Scope: 9 molybdenum-doped crystals that contain silicon. Quantities: density of states near the Fermi level and substitution energy. Method: r2SCAN, run in VASP 6.6.1.

| crystal | crystal structure | defect | DOS within 0.4 eV of the Fermi level (states/eV per atom) | substitution energy (eV) |
|---|---|---|---|---|
| WSi2 | I4/mmm | Mo-doped, cell of 27 atoms | 0.3 | 3.62 |
| HfTiSi3Ge | Cm | Mo-doped, cell of 24 atoms | 0.3 | 1.65 |
| TiTaSi4 | Amm2 | Mo-doped, cell of 30 atoms | 0.4 | 1.40 |
| Zr2HfTiSi4 | Pm | Mo-doped, cell of 32 atoms | 0.3 | 1.31 |
| Ti3PtSi4 | Pm | Mo-doped, cell of 32 atoms | 0.5 | 1.01 |
| NbSiC2 | P3m1 | Mo-doped, cell of 32 atoms | 0.3 | 0.89 |
| NbSi2 | P6_422 | Mo-doped, cell of 27 atoms | 0.3 | 0.39 |
| V3Si | Pm-3n | Mo-doped, cell of 32 atoms | 1.1 | -0.04 |
| TaW3Si8 | P4/mmm | Mo-doped, cell of 24 atoms | 0.2 | -0.40 |

The substitution energy is highest for Mo-doped WSi2, at 3.62 eV, and lowest for Mo-doped TaW3Si8, at -0.40 eV. Sorting by density of states near the Fermi level gives no clear ordering of the substitution energy.

The defects are neutral. Their energies are for atoms exchanged with the pure elements.